Using vdW-DF-C09 as implemented in SIESTA, we computed the density of states near the Fermi level, volume per atom and density of 10 crystals that contain indium. The table below summarizes these values.

```
crystal      structure  DOS within 0.2 eV of the Fermi level (states/eV per atom)  volume per atom (Å³)  density (g/cm³)
InAg7            Fm-3m                                                      0.199                17.223            10.48
InCu7            Fm-3m                                                      0.234                12.585             9.23
InAg2         P6_3/mmc                                                      0.236                18.691             9.79
InAu2         P6_3/mmc                                                      0.255                18.847            14.94
InCuPt2         P4/mmm                                                      0.260                15.385            15.34
InCu2Ag          F-43m                                                      0.260                15.180             9.57
In2CuAg4Au        Pmm2                                                      0.305                17.548            10.90
YIn3        Cu3Au type                                                      0.438                24.042             7.48
In8AuPd           C222                                                      0.442                24.114             8.41
Sc3In       Cu3Au type                                                      1.763                22.223             4.66
```

- Among these crystals, In8AuPd has the largest volume per atom at 24.114 Å³, while InCu7 has the smallest at 12.585 Å³.
- In general, the density of states near the Fermi level is higher where the volume per atom is larger, although the trend is not strict.
- Compare InAg2 with InCuPt2. The volume per atom is larger for InAg2 (18.691 Å³ against 15.385 Å³), but the density of states near the Fermi level of InAg2 is lower (0.236 states/eV per atom against 0.260 states/eV per atom).
- InAg7 and InCu2Ag likewise do not follow the pattern: with a volume per atom of 17.223 Å³, InAg7 lies above InCu2Ag at 15.180 Å³, but the density of states near the Fermi level of InAg7, 0.199 states/eV per atom, is lower than the 0.260 states/eV per atom found for InCu2Ag.
- Averaged over the 4 crystals that contain copper, the volume per atom is 15.175 Å³, compared with 20.857 Å³ for the remaining ones.